### Volume per atom, elastic constant C44, elastic constant C11 and Debye temperature for a set of crystals that contain aluminium

The volume per atom, elastic constant C44, elastic constant C11 and Debye temperature of 7 crystals that contain aluminium were computed with tblite, using GFN1-xTB, and are shown in the following table.

| crystal | structure | volume per atom (Å³) | C44 (GPa) | C11 (GPa) | elastic Debye temperature (K) |
|---|---|---|---|---|---|
| Ga3AlAs4 | P-43m | 23.404 | 29 | 75 | 265.2 |
| GaAlAs2 | I-42d | 22.814 | 38 | 87 | 298.3 |
| AlGa4InAs6 | P3m1 | 23.708 | 19 | 97 | 260.6 |
| Al4GaAs5 | R3m | 22.142 | 25 | 109 | 309.6 |
| AlInP2 | P-4m2 | 23.749 | 37 | 116 | 331.7 |
| Al2Ga2BP5 | R3m | 19.992 | 37 | 131 | 441.0 |
| AlB4N5 | R3m | 6.935 | 172 | 613 | 1367.5 |

If one sorts the crystals by elastic constant C11, the Debye temperature mostly increases along with it: a higher elastic constant C11 tends to come with a higher Debye temperature. One exception is AlGa4InAs6. Its elastic constant C11 is higher than that of Ga3AlAs4 (97 GPa against 75 GPa), and still its Debye temperature, at 260.6 K, is lower than that of Ga3AlAs4, at 265.2 K.